Calculated band gap, density, mean nearest-neighbour distance and maximum atomic spin moment for crystals of space group R-3m

The following table gives the band gap, density, mean nearest-neighbour distance and maximum atomic spin moment for 6 crystals of space group R-3m. These values come from vdW-DF-C09 calculations carried out in SIESTA.

```
crystal  band gap (eV)  density (g/cm³)  mean nearest-neighbour distance (Å)  max. spin moment of an atom (μB)
MnCl2             1.39              3.2                               2.5201                               4.6
NiCl2             0.75              3.8                               2.3691                               1.4
FePt              0.00             15.2                               2.6657                               2.9
CoPt              0.00             16.1                               2.6263                               1.8
NiBr2             0.39              5.4                               2.5144                               1.4
NiPt              0.00             16.1                               2.6119                               0.7
```

Crystals with a higher density tend to have a smaller band gap. For the 3 crystals that contain platinum, the mean band gap is 0.00 eV. The remaining crystals average 0.84 eV.